Computed values for crystals that contain hydrogen: minimum direct gaps

For 7 crystals that contain hydrogen, the minimum direct gaps were calculated with LDA, using GPAW, and are collected in the table below. The crystal structures were relaxed beforehand with PBE+D3(BJ). The mean atomic mass is simply worked out from the formula, not obtained from the calculations.

```json
[
  {"crystal": "LuCuH2F2 (R3m)", "minimum direct gap (eV)": 1.761, "mean atomic mass (u)": 46},
  {"crystal": "AgPH2O2 (C2/m)", "minimum direct gap (eV)": 2.476, "mean atomic mass (u)": 29},
  {"crystal": "K2CaH2Cl2 (P4/mmm)", "minimum direct gap (eV)": 3.187, "mean atomic mass (u)": 27},
  {"crystal": "LiH2N (P-42_1m)", "minimum direct gap (eV)": 3.757, "mean atomic mass (u)": 6},
  {"crystal": "ScHS2 (Cmc2_1)", "minimum direct gap (eV)": 1.485, "mean atomic mass (u)": 28},
  {"crystal": "LiH2N (Fddd)", "minimum direct gap (eV)": 3.332, "mean atomic mass (u)": 6},
  {"crystal": "Mg4H2O5 (P-3m1)", "minimum direct gap (eV)": 4.331, "mean atomic mass (u)": 16}
]
```

On the whole, the minimum direct gap and the mean atomic mass move in opposite directions: where the minimum direct gap is larger, the mean atomic mass is mostly lower. Compare Mg4H2O5 with LiH2N (Fddd): the minimum direct gap is larger for Mg4H2O5 (4.331 eV) than for LiH2N (Fddd) (3.332 eV), while the mean atomic mass of Mg4H2O5 (16 u) is higher than that of LiH2N (Fddd) (6 u). This is an exception to the tendency. No crystal in the table has a minimum direct gap above that of Mg4H2O5, which is 4.331 eV, and none has one below that of ScHS2, which is 1.485 eV.